# Results for films with (001) faces: density of states near the Fermi level and work function

The table lists the density of states near the Fermi level and work function of 18 films with (001) faces. I calculated all values with PBE in VASP 6.6.1. The crystal structures used here had been relaxed beforehand with PBEsol.

| crystal | crystal structure | film | DOS within 0.2 eV of the Fermi level (states/eV per atom) | work function (eV) |
|---|---|---|---|---|
| HfTi4N5(001) | Immm | 7.6 Å | 0.53 | 3.01 |
| Y4Ni3Si(001) | – | 11 Å, Si at the surface | 0.84 | 3.30 |
| Y4AlNi3(001) | – | 11 Å, Al at the surface | 1.00 | 3.48 |
| ZrSiGe(001) | C2/c | 6.8 Å | 0.72 | 3.57 |
| ZrNi(001) | Cmcm | 10.1 Å | 0.85 | 3.87 |
| TiGe2(001) | – | 11 Å, Ti at the surface | 0.72 | 4.03 |
| TiTa2Si6(001) | C222 | 19.7 Å | 0.49 | 4.11 |
| NbGe2(001) | I4/mmm | 17.0 Å | 0.32 | 4.13 |
| TiRu2WGe2(001) | – | 12 Å, W at the surface | 0.81 | 4.14 |
| HfTa2Si6(001) | C222 | 13.3 Å | 0.45 | 4.15 |
| TiCu(001) | P4/nmm | 11.7 Å | 1.12 | 4.19 |
| PdSb2(001) | Pa-3 | 9.7 Å | 0.44 | 4.23 |
| MnTe2(001) | Pa-3 | 12.6 Å | 0.79 | 4.40 |
| RhGe(001) | P2_13 | 9.7 Å | 0.54 | 4.47 |
| MnAlGe(001) | – | 12 Å, Al at the surface | 0.47 | 4.58 |
| Pt2Ge3(001) | Pnma | 9.3 Å | 0.34 | 4.61 |
| TiMoSi4(001) | P2/c | 11.8 Å | 0.47 | 4.75 |
| NiPt3(001) | C2/c | 8.9 Å | 1.62 | 5.53 |

The largest work function in the table belongs to NiPt3(001) (5.53 eV), the smallest to HfTi4N5(001) (3.01 eV). Knowing the density of states near the Fermi level of a crystal in this set says little about its work function.